Below are outward shift of the neighbours and defect formation energy of 13 point defects in crystals that contain copper, all computed with PET-MAD-S 1.6 in UPET 0.3.1.

```
crystal    crystal structure                                       defect  mean outward shift of neighbours (Å)  defect formation energy (eV)
Al2CuSiN4              P-6m2          Al-on-Cu antisite, cell of 32 atoms                                 -0.07                          -5.2
Cu3Au             Cu3Au type          Cu-on-Au antisite, cell of 32 atoms                                 -0.06                           0.2
Al4NiCu3                Pmmm  Cu vacancy (14-fold site), cell of 31 atoms                                 -0.03                           0.2
NaCuAs              P6_3/mmc          Cu-on-Na antisite, cell of 24 atoms                                 -0.02                           2.0
ZnCu                    R-3m          Cu-on-Zn antisite, cell of 32 atoms                                 -0.02                          -0.2
Hf10CuSn7              P-31m  Hf vacancy (14-fold site), cell of 35 atoms                                 -0.01                           2.3
Al7Cu                   P2/m                 Cu vacancy, cell of 31 atoms                                  0.00                           0.8
Al2Cu           antifluorite                 Al vacancy, cell of 23 atoms                                  0.00                           2.2
AlGaCu          half-Heusler          Cu-on-Ga antisite, cell of 24 atoms                                  0.02                           0.8
Al4CuRu                 R-3m                 Cu vacancy, cell of 23 atoms                                  0.04                           1.3
CuTe2                   Pa-3          Cu-on-Te antisite, cell of 24 atoms                                  0.06                           1.0
CaCuP               P6_3/mmc           Cu-on-P antisite, cell of 24 atoms                                  0.10                           3.4
CuAsS                   Pnma                  S vacancy, cell of 23 atoms                                  0.31                           2.1
```

The defect formation energy is highest for the Cu-on-P antisite in CaCuP, at 3.4 eV, and lowest for the Al-on-Cu antisite in Al2CuSiN4, at -5.2 eV. Crystals with a larger outward shift of the neighbours mostly have a higher defect formation energy as well. Compare the Cu-on-Te antisite in CuTe2 with the Hf vacancy in Hf10CuSn7. With 0.06 Å, the Cu-on-Te antisite in CuTe2 has the larger outward shift of the neighbours (against -0.01 Å), yet its defect formation energy of 1.0 eV is lower than the 2.3 eV of the Hf vacancy in Hf10CuSn7. All defects are neutral, with energies referring to atoms exchanged with the pure elements.